The table lists the elastic constant C44, elastic constant C13, elastic constant C33 and volume per atom of 19 crystals of space group P-3m1, calculated with PET-OMat-S in UPET.

| crystal | C44 (GPa) | C13 (GPa) | C33 (GPa) | volume per atom (Å³) |
|---|---|---|---|---|
| NaLiHg2Te2 | 4 | 11.16 | 18.7 | 28.1 |
| Bi2SbS3 | 24 | 46.85 | 54.4 | 24.7 |
| Ba2CaSi6 | 46 | 31.92 | 64.8 | 24.2 |
| ZnPb2SeS2 | 18 | 43.00 | 93.0 | 24.1 |
| Cd3SeS2 | 33 | 45.44 | 108.3 | 21.8 |
| AlSb2P3 | 56 | 61.15 | 125.6 | 20.3 |
| MnCrSe2 | 31 | 20.04 | 60.0 | 18.9 |
| InCu2Ag | 32 | 73.26 | 131.7 | 16.6 |
| InBi2N3 | 59 | 99.49 | 222.6 | 15.7 |
| Mn2Pd | 51 | -0.68 | 188.6 | 14.6 |
| LaScO3 | 52 | 89.94 | 149.1 | 14.0 |
| NbAlSiC | 4 | 70.80 | 230.4 | 13.8 |
| VMnP2 | 202 | 157.12 | 331.7 | 12.8 |
| LuSc2N3 | 142 | 85.45 | 386.4 | 12.2 |
| Ba2LaAl3O9 | 61 | 92.06 | 289.8 | 11.9 |
| Al2PN | 30 | 80.74 | 315.2 | 11.9 |
| Co3Ni2Ir | 92 | 113.76 | 389.4 | 11.7 |
| Fe2Ni9Pt | 76 | 100.49 | 349.7 | 11.4 |
| TiMo2N3 | 232 | 215.22 | 673.4 | 10.0 |

- Of all entries, TiMo2N3 has the highest elastic constant C13, 215.22 GPa, and Mn2Pd the lowest, -0.68 GPa.
- As a tendency, the elastic constant C33 grows with the elastic constant C13 across these crystals.
- Against this tendency, Bi2SbS3 combines a higher elastic constant C13 than Mn2Pd (46.85 GPa against -0.68 GPa) with an elastic constant C33 that is lower (54.4 GPa against 188.6 GPa).
- Averaged over the 4 crystals that contain nitrogen, the elastic constant C13 is 120.22 GPa, compared with 63.75 GPa for the rest.